Results for crystals that contain sulfur: effective electron mass and band gap

For 8 crystals that contain sulfur, the table lists effective electron mass and band gap. These are calculated values, obtained with rMS-RPBEl in VASP.

\begin{tabular}{lrrr}
\hline
crystal & structure & electron mass (mₑ) & band gap (eV) \\
\hline
MgHgS2 & P3m1 & 0.137 & 0.99 \\
Al2Ag2Se3S & C2 & 0.175 & 1.70 \\
AlAgSeS & I2\_12\_12\_1 & 0.199 & 1.87 \\
Al2Ag2SeS3 & C2 & 0.217 & 2.09 \\
AgBS2 & I-42d & 0.375 & 2.25 \\
LiAgB2S4 & I-4 & 0.441 & 2.35 \\
MgCdS2 & P3m1 & 0.221 & 2.36 \\
MgZnS2 & P3m1 & 0.222 & 2.81 \\
\hline
\end{tabular}

The effective electron mass is largest for LiAgB2S4, at 0.441 mₑ, and smallest for MgHgS2, at 0.137 mₑ. If you compare two crystals, the one with the larger effective electron mass usually has the larger band gap as well.

Take AgBS2 and MgCdS2, which do not fit: the effective electron mass of AgBS2 is larger (0.375 mₑ, against 0.221 mₑ for MgCdS2), whilst its band gap is smaller (2.25 eV, against 2.36 eV). Going down the group in the series MgZnS2 0.222 mₑ, MgCdS2 0.221 mₑ, MgHgS2 0.137 mₑ, the effective electron mass falls at every step. The 3 crystals that contain magnesium have a mean effective electron mass of 0.193 mₑ, compared with 0.281 mₑ for the rest.

Calculations of this kind can't tell us whether all of these crystals can actually be made, and some of them exist only on paper.